Crystals that contain gallium: calculated formation energy, volume per atom and Young's modulus

The table below contains 11 crystals that contain gallium, together with their formation energy, volume per atom and Young's modulus as calculated in UPET with PET-OMat-S.

```
crystal	structure	formation energy (eV/atom)	volume per atom (Å³)	Young's modulus (GPa)
Al2GaIn3N6	C2/m	-0.1869	10.95	258
GaIn3N4	Pm	-0.0693	14.93	162
Al2GaNi2Pt	Cmmm	-0.6003	13.18	121
Ga4SbAsP2	Cm	-0.2912	23.68	96
Ga2CdSiAs4	I-42m	-0.2130	24.36	83
AlGaBiP	Pmm2	-0.1180	26.62	77
Ga2InSbAs2	Cm	-0.2255	27.68	74
Li2AlGa2Ge	P1	-0.2001	17.85	55
Ga3In2Sb5	R3m	-0.1100	32.68	54
GaInAg2Te4	Aem2	-0.2655	33.62	34
Y4AlGaSb6	Pm	-0.5561	29.94	28
```

The Young's modulus is highest for Al2GaIn3N6, at 258 GPa, and lowest for Y4AlGaSb6, at 28 GPa. Crystals with a higher Young's modulus tend to have a smaller volume per atom. One exception concerns Ga2CdSiAs4 and Li2AlGa2Ge. The Young's modulus is higher for Ga2CdSiAs4 (83 GPa) than for Li2AlGa2Ge (55 GPa), while the volume per atom of Ga2CdSiAs4, at 24.36 Å³, is larger than that of Li2AlGa2Ge, at 17.85 Å³. For Li2AlGa2Ge and Ga3In2Sb5, the Young's modulus is nearly equal (55 GPa and 54 GPa), while the volume per atom differs markedly (17.85 Å³ and 32.68 Å³).